The following table holds the elastic constant C11 and band gap of 6 crystals of space group I4/mmm that contain sulfur. All values come from calculations with PBEsol in the unnamed plane-wave code.

| crystal | C11 (GPa) | band gap (eV) |
|---|---|---|
| RbS2 | 23.46 | 0.0 |
| Pb3SeS2 | 98.11 | 0.2 |
| Cu2PbS2 | 136.50 | 0.0 |
| BaCu2S2 | 147.67 | 0.4 |
| SrCu2S2 | 155.77 | 0.9 |
| CaCu2S2 | 159.97 | 0.9 |

Crystals with a larger band gap mostly have a higher elastic constant C11 as well. A comparison of Pb3SeS2 and Cu2PbS2 runs against this tendency. Pb3SeS2 has the larger band gap of the two (0.2 eV against 0.0 eV), while its elastic constant C11 (98.11 GPa) is lower than that of Cu2PbS2 (136.50 GPa).